For 6 films that contain magnesium, the band gap and ionisation energy were calculated with r2SCAN+rVV10, using VASP 6.6.1, and the results are collected in the following table. The crystal structures had been relaxed with PBEsol before these calculations were made.

| crystal | crystal structure | film | band gap (eV) | ionisation energy (eV) |
|---|---|---|---|---|
| MgZn2S3(11-20) | R3m | 7.7 Å | 3.403 | 6.51 |
| MgZnSe2(11-20) | P3m1 | 8.2 Å | 2.964 | 6.35 |
| MgO(110) | rock salt | 8.9 Å | 2.558 | 4.89 |
| Mg3Zn5Sn2O10(11-20) | – | 8 Å, Sn at the surface | 2.162 | 5.59 |
| LiMgN(101) | P4_2/mmc | 11.5 Å | 1.553 | 3.36 |
| CaMg2Sb2(0001) | P-3m1 | 22.4 Å | 1.389 | 4.03 |

At one end of the range lies MgZn2S3(11-20), whose band gap of 3.403 eV is the largest in the table. At the other end lies CaMg2Sb2(0001), with 1.389 eV. The ionisation energy and the band gap are seen to rise together in most cases, so that crystals with a higher ionisation energy tend to show a larger band gap. Exceptions do occur. For Mg3Zn5Sn2O10(11-20), an ionisation energy of 5.59 eV is found together with a band gap of 2.162 eV, and for MgO(110), an ionisation energy of 4.89 eV together with a band gap of 2.558 eV. Thus Mg3Zn5Sn2O10(11-20) has the higher ionisation energy, but its band gap is smaller. A mean band gap of 2.843 eV is obtained for the 3 crystals that contain zinc, and one of 1.833 eV for the rest.